For this part of the report, 10 crystals of space group R3m were calculated with PBEsol in VASP, and their c-axis thermal expansion coefficient at 300 K and elastic constant C13 are given in the table.

| crystal | c-axis thermal expansion coefficient at 300 K (×10⁻⁶/K) | C13 (GPa) |
|---|---|---|
| K4ZnAsP | 12 | 8.2 |
| ZnBeTeSe | 7 | 32.9 |
| Zn2TeSe | 7 | 33.6 |
| AlBSb2 | 6 | 38.4 |
| Ga3AlAs4 | 6 | 34.3 |
| GaInAsP | 5 | 35.8 |
| B2SbAs | 4 | 40.6 |
| AlBAs2 | 3 | 44.2 |
| InAlN2 | 3 | 88.4 |
| Al3BAs4 | 2 | 43.3 |

I found that a higher elastic constant C13 usually went together with a smaller c-axis thermal expansion coefficient at 300 K. This did not hold for InAlN2 and Al3BAs4. The elastic constant C13 of InAlN2 was higher, 88.4 GPa against 43.3 GPa, yet its c-axis thermal expansion coefficient at 300 K was larger, 3 ×10⁻⁶/K against 2 ×10⁻⁶/K.